The 19 sheets that contain tin in the table come with their effective electron mass and effective hole mass. These are PBE+D3(BJ) results from VASP.

```
crystal             form  electron mass (mₑ)  hole mass (mₑ)
CdSnS2      single layer               0.287           0.279
HgSnSe2         2 layers               0.295           1.649
SnO             4 layers               0.305           1.781
GeSnSe2S2   single layer               0.333           0.379
Hf2TiSnS8   single layer               0.358           0.372
Sn2SeS3     single layer               0.360           0.469
SnS2            4 layers               0.361           1.944
SnSeS           5 layers               0.361           0.448
GeSn3Se4S4  single layer               0.379           0.358
Sn3PbO4         2 layers               0.401           2.398
HfSnSe4     single layer               0.479           0.267
PtSnSe3S    single layer               0.480           0.397
PtSnS4      single layer               0.517           0.473
ZrSnSe3S        2 layers               0.583           0.291
Pt2Sn2SeS7  single layer               0.591           0.605
HfSn2S6     single layer               0.591           0.378
ZnSn5O6         2 layers               0.692           1.568
TiSn2S6     single layer               0.771           0.309
ZnSn3O4     single layer               0.781           4.292
```

We see no clear pattern between effective hole mass and effective electron mass in this set. Averaged over the 4 crystals that contain oxygen, the effective hole mass is 2.510 mₑ. For the rest it is 0.575 mₑ. GeSnSe2S2 has an effective hole mass of 0.379 mₑ and HfSn2S6 one of 0.378 mₑ. Their effective electron mass values, 0.333 mₑ and 0.591 mₑ, lie well apart. The largest effective hole mass in the table belongs to ZnSn3O4, at 4.292 mₑ. The smallest belongs to HfSnSe4, at 0.267 mₑ.